## Calculated mean nearest-neighbour distance and surface energy of films with (110) faces

Listed are 11 films with (110) faces with their mean nearest-neighbour distance and surface energy, each calculated with LDA in SIESTA.

```
crystal       crystal structure    film  mean nearest-neighbour distance (Å)  surface energy (J/m²)
InSb(110)           zinc blende  11.4 Å                               2.7977                  0.553
GaAs(110)           zinc blende   8.0 Å                               2.4334                  0.805
SrSe(110)             rock salt  11.0 Å                               3.0050                  0.981
MgAu(110)             CsCl type   9.2 Å                               2.7555                  1.275
NiSi(110)                 P2_13   9.5 Å                               2.2807                  1.471
ZrTiSi2(110)             Pmn2_1   9.7 Å                               2.4918                  2.283
NbC(110)            zinc blende   6.8 Å                               2.0214                  2.391
Ti2C(110)                 Fd-3m   8.6 Å                               2.0585                  2.404
MgO(110)              rock salt  18.0 Å                               2.0590                  2.720
AlCo(110)             CsCl type   7.9 Å                               2.3902                  2.722
NbO(110)                  Pm-3m   4.0 Å                               1.9829                  3.270
```

The surface energy and the mean nearest-neighbour distance tend to move in opposite directions across the table. The tendency does not hold for AlCo(110) and NbC(110): the surface energy of AlCo(110) is higher (2.722 J/m² against 2.391 J/m²), but its mean nearest-neighbour distance, 2.3902 Å, is larger than that of NbC(110), 2.0214 Å.